For 8 crystals of space group Pmm2, the following table gives the formation energy and mean nearest-neighbour distance as calculated with PBEsol in VASP. The mean atomic mass is not a result of the calculations. It follows directly from the formula.

```
crystal      formation energy (eV/atom)  mean nearest-neighbour distance (Å)  mean atomic mass (u)
Y2HfNb                            0.261                                 3.03                   112
Cd3Ag3Sn2                         0.024                                 2.90                   112
Ni3CuAg2Sn2                      -0.058                                 2.59                    87
CoPtAsP                          -0.309                                 2.36                    90
Y2AlInN4                         -1.104                                 2.24                    47
AlInSbN                          -0.171                                 2.18                    69
Zr3NbO8                          -3.258                                 2.06                    41
HfTiW2O10                        -2.600                                 1.88                    54
```

- Of all the crystals in the table, Y2HfNb has the largest mean nearest-neighbour distance at 3.03 Å, while HfTiW2O10 has the smallest mean nearest-neighbour distance at 1.88 Å.
- If you sort the crystals by mean nearest-neighbour distance, the formation energy generally climbs along with it, if not at every single step.
- CoPtAsP goes against this: its mean nearest-neighbour distance is larger than that of AlInSbN (2.36 Å against 2.18 Å), yet its formation energy is lower (-0.309 eV/atom against -0.171 eV/atom).